# Table: ionisation energy, electron affinity and surface energy of films with (10-11) faces that contain oxygen

Using Quantum ESPRESSO at the PBE level, we calculated the ionisation energy, electron affinity and surface energy of 12 films with (10-11) faces that contain oxygen. The values are listed below.

| crystal | crystal structure | film | ionisation energy (eV) | electron affinity (eV) | surface energy (J/m²) |
|---|---|---|---|---|---|
| Rb2O(10-11) | R-3m | 18.2 Å | 1.76 | 1.484 | 0.16 |
| Sc2O3(10-11) | R-3c | 4.4 Å | 5.03 | 1.964 | 1.33 |
| Lu2O3(10-11) | P-3m1 | 10.9 Å | 2.05 | 2.005 | 1.91 |
| Li6TeO6(10-11) | R-3 | 10.0 Å | 4.99 | 2.268 | 0.47 |
| MgSiO3(10-11) | R-3 | 8.0 Å | 5.49 | 2.357 | 1.56 |
| Al2O3(10-11) | R-3c | 4.0 Å | 7.06 | 3.644 | 1.93 |
| LiNbO3(10-11) | R-3 | 17.3 Å | 7.40 | 3.684 | 0.63 |
| AlGaO3(10-11) | R-3 | 12.2 Å | 7.06 | 4.534 | 1.66 |
| Ga2O3(10-11) | R-3c | 8.4 Å | 7.33 | 5.520 | 1.13 |
| ZnSnO3(10-11) | R-3 | 8.8 Å | 6.83 | 5.611 | 1.44 |
| In2O3(10-11) | R-3c | 6.9 Å | 7.85 | 6.210 | 0.81 |
| GeO2(10-11) | P3_221 | 10.5 Å | 7.60 | 6.622 | 1.23 |

At the top of the range for surface energy is Al2O3(10-11), with 1.93 J/m². At the bottom is Rb2O(10-11), with 0.16 J/m². In this table there is no clear relation between the surface energy and the electron affinity.